# Computed effective hole mass and density for crystals that contain silicon

For 9 crystals that contain silicon, the table gives the effective hole mass and density as calculated with PBEsol in the unnamed code.

```
crystal             hole mass (mₑ)  density (g/cm³)
Mg4TiSiO8 (F-43m)              2.2             3.58
SiGeO4 (P6_3)                  2.1             2.75
Si3CO8 (C2/m)                  1.5             4.05
TiSi3O8 (C2/m)                 1.5             4.26
Si3Ge3N8 (Pm)                  1.3             4.31
Mg2SiGeP4 (I-4)                0.3             2.66
BeAl2SiAs4 (I-42m)             0.2             3.90
Si8Ge3Sn (P1)                  0.2             3.59
SiGe (P3m1)                    0.1             3.92
```

Across the table, the effective hole mass does not follow the density in any clear way. The density ranges from 2.66 g/cm³ for Mg2SiGeP4 to 4.31 g/cm³ for Si3Ge3N8.